# Computed minimum direct gap, electron affinity and ionisation energy for sheets that contain platinum

We report here the minimum direct gap, electron affinity and ionisation energy of 6 sheets that contain platinum, as calculated at the HSE06 level in VASP 6.6.1. Structural relaxation had been performed separately, using r2SCAN, before the properties were calculated.

```
crystal,minimum direct gap (eV),electron affinity (eV),ionisation energy (eV)
PtSe2,2.3,4.22,6.1
Pt2SnTe6,1.2,4.26,5.1
Pt2SnSe6,2.0,4.27,6.0
PtS2,2.9,4.37,7.0
Pt2SnS6,2.7,4.41,6.8
PtO2,3.9,4.96,8.3
```

Of the crystals considered, PtO2 has the largest electron affinity, at 4.96 eV, whereas PtSe2, at 4.22 eV, has the smallest. Crystals with a larger electron affinity generally have a larger minimum direct gap as well. Pt2SnTe6 and PtSe2 depart from this pattern: with 4.26 eV against 4.22 eV, Pt2SnTe6 has the larger electron affinity, yet its minimum direct gap of 1.2 eV is smaller than the 2.3 eV found for PtSe2.